**Computed maximum shift of a host atom and outward shift of the neighbours for a set of point defects in crystals that contain germanium**

For 9 point defects in crystals that contain germanium, the maximum shift of a host atom and outward shift of the neighbours were calculated with PET-OMat-S using UPET. The results are given in the table below.

```
crystal     crystal structure                                               defect  max. shift of a host atom (Å)  mean outward shift of neighbours (Å)
Si3Ge3SnC                Pmm2                  Si-on-Sn antisite, cell of 32 atoms                            0.2                                -0.184
Si5GeN8                   I-4    Ge-on-Si antisite (site 2 of 2), cell of 28 atoms                            0.1                                 0.093
Si4Ge3C                    Pm            C vacancy (site 1 of 2), cell of 31 atoms                            1.8                                -0.269
GeSnS4                      –                  Sn vacancy, sheet, cell of 23 atoms                            1.0                                -0.733
Si2Ge                    Imm2   Ge-on-Si antisite (next to 4 Si), cell of 30 atoms                            0.0                                 0.040
Si2GeC3                  P3m1  C vacancy (next to 1 Ge and 3 Si), cell of 23 atoms                            0.1                                 0.018
GeSn                     P3m1           Sn vacancy (site 3 of 3), cell of 23 atoms                            0.6                                -0.577
ZrSi2Ge3N8               R-3m           N vacancy (next to 1 Si), cell of 27 atoms                            0.3                                 0.070
VGe3                    Pm-3n                   V-on-Ge antisite, cell of 32 atoms                            0.2                                -0.076
```

Of the crystals in the table, the Ge-on-Si antisite in Si5GeN8 had the largest outward shift of the neighbours (0.093 Å) and the Sn vacancy in GeSnS4 the smallest outward shift of the neighbours (-0.733 Å). When the crystals were compared pairwise, the one with the larger maximum shift of a host atom usually had the smaller outward shift of the neighbours. Compared with the C vacancy in Si2GeC3, the N vacancy in ZrSi2Ge3N8 had a larger maximum shift of a host atom (0.3 Å against 0.1 Å) but a larger outward shift of the neighbours (0.070 Å against 0.018 Å), contrary to the trend.